## Worked example: band gap, formation energy and lattice parameter c of crystals of space group I-4 that contain selenium

For this exercise, 10 crystals of space group I-4 that contain selenium were calculated with LDA in CP2K 2026.2, and the table gives their band gap, formation energy and lattice parameter c.

| crystal | band gap (eV) | formation energy (eV/atom) | c (Å) |
|---|---|---|---|
| CuAgHgSnSe4 | 0.000 | -0.2192 | 11.5073 |
| MgAg2GeSe4 | 0.336 | -0.3933 | 11.4242 |
| AlGaAg2Se4 | 0.568 | -0.4987 | 11.0161 |
| ZnIn2Se4 | 0.829 | -0.5723 | 11.3865 |
| ZnGa2Se4 | 1.381 | -0.6290 | 10.7888 |
| YInAg2Se4 | 0.894 | -0.6681 | 12.2950 |
| ZnAlGaSe4 | 1.844 | -0.7310 | 10.8070 |
| ZnAl2Se4 | 2.235 | -0.8351 | 10.7494 |
| MgAlGaSe4 | 2.135 | -0.8579 | 10.6803 |
| CaMgGaAgSe4 | 1.253 | -0.9084 | 11.4733 |

Looking down the lattice parameter c column, the largest value belongs to YInAg2Se4 (12.2950 Å) and the smallest to MgAlGaSe4 (10.6803 Å). On the whole, the band gap decreases as the lattice parameter c increases. Check YInAg2Se4 and MgAg2GeSe4 for yourself. YInAg2Se4 has the larger lattice parameter c (12.2950 Å, against 11.4242 Å for MgAg2GeSe4), yet its band gap (0.894 eV) is larger than that of MgAg2GeSe4 (0.336 eV). Comparing CaMgGaAgSe4 with AlGaAg2Se4 gives a further exception. With a lattice parameter c of 11.4733 Å, CaMgGaAgSe4 lies above AlGaAg2Se4 at 11.0161 Å, so CaMgGaAgSe4 has the larger lattice parameter c. Even so, its band gap of 1.253 eV is larger than the 0.568 eV found for AlGaAg2Se4. When one element is replaced by the one below it in the periodic table, the lattice parameter c goes up each time (ZnAl2Se4 10.7494 Å, ZnGa2Se4 10.7888 Å, ZnIn2Se4 11.3865 Å). With LDA, calculated band gaps usually fall below the measured values.